For 7 films that contain arsenic, we calculated the minimum direct gap and surface energy with PBE, using Quantum ESPRESSO, and gathered the results in the table.

```
crystal              crystal structure    film  minimum direct gap (eV)  surface energy (J/m²)
Al3Ga2As2P3(11-20)                 R3m   5.9 Å                     0.46                   0.80
GaAs(110)                  zinc blende  18.3 Å                     0.62                   0.57
AlIn2AsP2(11-20)                  P3m1   6.2 Å                     0.86                   0.65
In2AsP(11-20)                      R3m   6.4 Å                     0.91                   0.54
Ga2In3Sb2As3(11-20)                R3m   4.4 Å                     1.51                   0.31
GaInAsP(100)                    Pmn2_1   4.1 Å                     1.79                   0.44
AlAs(11-20)                   wurtzite   4.0 Å                     2.12                   0.56
```

Look down the table and a trend appears: crystals whose minimum direct gap is larger usually have a surface energy that is lower. The trend does not hold for AlAs(11-20) and Ga2In3Sb2As3(11-20). With 2.12 eV against 1.51 eV, AlAs(11-20) is the one whose minimum direct gap is larger, but its surface energy is higher (0.56 J/m² against 0.31 J/m²).

Among the 3 crystals that contain aluminium, the mean surface energy is 0.67 J/m². The remaining crystals average 0.46 J/m². Of all the crystals here, Al3Ga2As2P3(11-20) has the highest surface energy (0.80 J/m²) and Ga2In3Sb2As3(11-20) the lowest (0.31 J/m²).